The substitution energy, maximum gap near the Fermi level and distance to the site's neighbours of point defects in crystals that contain bismuth, as calculated

Listed below are 6 point defects in crystals that contain bismuth with their substitution energy, maximum gap near the Fermi level and distance to the site's neighbours. All values were calculated with PBE in Quantum ESPRESSO.

| crystal | crystal structure | defect | substitution energy (eV) | max. gap near the Fermi level (eV) | mean distance to neighbours (Å) |
|---|---|---|---|---|---|
| NbBiO4 | P2/c | Zr-doped, cell of 24 atoms | -0.2 | 2.2 | 2.12 |
| BiFeO3 | R3c | Sn-doped, cell of 30 atoms | 0.1 | 0.6 | 2.16 |
| NaBiO3 | R-3 | Li-doped, cell of 30 atoms | 0.0 | 1.0 | 2.42 |
| KBiF6 | Ia-3 | Cs-doped, cell of 32 atoms | -0.1 | 5.0 | 2.99 |
| Bi2Te3 | – | Sb-doped, sheet, cell of 35 atoms | 1.3 | 0.8 | 3.23 |
| GaInBi2O6 | R3 | Cd-doped, cell of 30 atoms | 0.5 | 2.0 | 2.22 |

Where the maximum gap near the Fermi level is larger, the substitution energy is mostly lower. This does not hold for Cs-doped KBiF6 and Zr-doped NbBiO4. The maximum gap near the Fermi level of Cs-doped KBiF6 is larger (5.0 eV against 2.2 eV), but its substitution energy is higher, at -0.1 eV against -0.2 eV. Of all crystals listed, Sb-doped Bi2Te3 has the highest substitution energy, at 1.3 eV, and Zr-doped NbBiO4 the lowest, at -0.2 eV.